We calculated distance to the site's neighbours and density of states near the Fermi level for 9 point defects in crystals that contain copper with PBEsol in VASP, and the results are collected in the table below.

```
crystal   crystal structure                      defect  mean distance to neighbours (Å)  DOS within 0.4 eV of the Fermi level (states/eV per atom)
CuAsS                  Pnma                    12.5% Zn                            2.375                                                       0.13
ZrCuSiAs             P4/nmm                      25% Ga                            2.718                                                       0.21
Al3CuAg                P3m1  Pb-doped, cell of 45 atoms                            3.115                                                       0.28
CoCuSi2              Pmc2_1                      25% Pt                            2.444                                                       0.33
AlInCu                 Ima2                      25% Zn                            2.774                                                       0.36
CuO                       –               25% Bi, sheet                            2.200                                                       0.37
Cu3Pt            Cu3Au type  Ag-doped, cell of 32 atoms                            2.654                                                       0.40
AlNiCu                 I4mm  Ga-doped, cell of 27 atoms                            2.648                                                       0.43
NiCu9                 P-6m2                     3.7% Ag                            2.571                                                       0.45
```

For distance to the site's neighbours, the range runs from 2.200 Å for CuO with 25% Bi up to 3.115 Å for Pb-doped Al3CuAg. We could not find any clear link between distance to the site's neighbours and density of states near the Fermi level in these results.